Band gap and lattice parameter a of crystals of space group P3m1 that contain antimony

Calculated values of the band gap and lattice parameter a are reported for 7 crystals of space group P3m1 that contain antimony. All calculations were performed with ABINIT 10.8.3 at the LDA level.

```
crystal     band gap (eV)  a (Å)
B3Sb2As               0.7  3.567
Ga2InSbAs2            0.0  4.170
InAuSb2               0.0  4.256
AlGa2Sb3              0.3  4.290
AlIn2Sb2As            0.0  4.382
GaInSb2               0.0  4.402
InAlSb2               0.5  4.420
```

The lattice parameters a are not ordered in any evident manner by the band gaps. Averaged over the 3 crystals that contain arsenic, the lattice parameter a amounts to 4.040 Å. The average over the rest of the table is 4.342 Å. The upper end of the lattice parameter a range is occupied by InAlSb2 (4.420 Å) and the lower end by B3Sb2As (3.567 Å).